This table holds calculated lattice parameter a, band gap and reflectance at 589 nm for 6 crystals of space group R-3m. I ran the calculations in VASP at the r2SCAN+D3(BJ) level.

\begin{tabular}{lrrr}
\hline
crystal & a (Å) & band gap (eV) & reflectance at 589 nm (\%) \\
\hline
ZnCN2 & 3.2224 & 2.501 & 15.2 \\
TaS2 & 3.3637 & 0.000 & 38.5 \\
ZnCdC2N4 & 3.3716 & 2.677 & 14.2 \\
P & 3.4395 & 0.000 & 60.8 \\
CdCN2 & 3.5364 & 2.810 & 13.3 \\
Bi2TeSe2 & 4.2337 & 0.994 & 58.8 \\
\hline
\end{tabular}

In this table the highest reflectance at 589 nm belongs to P, with 60.8 %, and the lowest reflectance at 589 nm to CdCN2, with 13.3 %. The reflectance at 589 nm and the band gap tend to move in opposite directions, with some exceptions. The tendency does not hold for Bi2TeSe2 and TaS2. The reflectance at 589 nm of Bi2TeSe2 is higher (58.8 % against 38.5 %), but its band gap (0.994 eV) is larger than that of TaS2 (0.000 eV). For the crystals that contain carbon, 3 in all, the reflectance at 589 nm averages 14.2 %, while the others average 52.7 %.